## Mean nearest-neighbour distance and density of states near the Fermi level for crystals that contain nitrogen

The table below lists the mean nearest-neighbour distance and density of states near the Fermi level of 13 crystals that contain nitrogen, all calculated with PBE in Quantum ESPRESSO.

```
crystal,structure,mean nearest-neighbour distance (Å),DOS within 0.2 eV of the Fermi level (states/eV per atom)
Li2PbSbN,P4/mmm,2.412,0.65
NbN,P6_3/mmc,2.216,0.60
Hf2Ti2VN5,R-3m,2.164,0.47
HfNbN2,P4/mmm,2.238,0.44
WMoN2,Pmma,2.178,0.44
Cu2Hg2N,P4/mmm,2.258,0.36
Mg3ZnN,Pm-3m,2.322,0.34
ZrHfN2,I4_1/amd,2.258,0.31
Zr3CN2,Immm,2.308,0.29
HfCrN2,P-3m1,2.176,0.29
Ta2W2CN3,P3m1,2.180,0.25
Ti4C3N,R-3m,2.139,0.21
GaIn4As2N3,R3m,2.254,0.18
```

Knowing the density of states near the Fermi level of a crystal here tells us little about its mean nearest-neighbour distance. Of the crystals in the table, Li2PbSbN has the largest mean nearest-neighbour distance, 2.412 Å, and Ti4C3N the smallest, 2.139 Å.